The values in the table were not taken from experiment but calculated with PBEsol in the unnamed plane-wave code: they gave the transverse speed of sound, bulk modulus and Young's modulus of 10 crystals of space group R3m. The calculations said nothing about whether every one of these crystals can be synthesised. Some are known only as predictions.

| crystal | transverse speed of sound (km/s) | bulk modulus (GPa) | Young's modulus (GPa) |
|---|---|---|---|
| BaTiO3 | 3.131 | 123 | 154 |
| Al3Ga2AsP4 | 3.736 | 83 | 118 |
| Al4SbAsP2 | 3.421 | 72 | 98 |
| Al5AsP3N | 3.632 | 91 | 98 |
| Ge11Sn3 | 2.581 | 59 | 90 |
| GaInAsP | 2.636 | 65 | 89 |
| SnTe | 2.165 | 47 | 76 |
| Al4GaSb5 | 2.560 | 53 | 75 |
| ZnTlAsSe | 1.816 | 52 | 58 |
| MgSnAsP | 2.265 | 50 | 53 |

In this set, the bulk modulus ranged from 47 GPa for SnTe to 123 GPa for BaTiO3. When the crystals were compared by Young's modulus and by bulk modulus, a higher Young's modulus was mostly matched by a higher bulk modulus.

This did not hold for SnTe and ZnTlAsSe. Although the Young's modulus was higher for SnTe (76 GPa) than for ZnTlAsSe (58 GPa), the bulk modulus of SnTe (47 GPa) was lower than that of ZnTlAsSe (52 GPa). We split the table into the 3 crystals that contain tin and the others. The mean bulk modulus was 52 GPa for the first group and 77 GPa for the second.